This page collects the minimum optical phonon frequency and formation energy of 11 crystals of space group P4/mmm, as calculated with PBEsol in the unnamed plane-wave code.

| crystal | min. optical phonon at Γ (cm⁻¹) | formation energy (eV/atom) |
|---|---|---|
| TaVC2 | 205 | -0.5538 |
| ZrNbN2 | 159 | -1.5350 |
| CuAg2Rh | 94 | 0.2167 |
| Ta2Al5Pt | 67 | -0.2836 |
| Ba4Zr3SnO12 | 59 | -3.1176 |
| Gd4BiSbN4 | 28 | -0.9279 |
| SrCaZr2O6 | -158 | -3.2546 |
| ZrNbMo2N4 | -235 | -0.8833 |
| NbMo3N4 | -326 | -0.4542 |
| Gd4BiSbC4 | -350 | 0.2559 |
| InP2BrO4 | -413 | -1.0298 |

Gd4BiSbC4 has the highest formation energy in the table, at 0.2559 eV/atom, while SrCaZr2O6 has the lowest formation energy, at -3.2546 eV/atom. We see no consistent pattern between the minimum optical phonon frequency and the formation energy among these entries. The mean formation energy is -2.4673 eV/atom for the 3 crystals that contain oxygen and -0.5206 eV/atom for all the others.

Where a phonon frequency in the table is negative, it is really imaginary, so the structure in question is not stable in this form.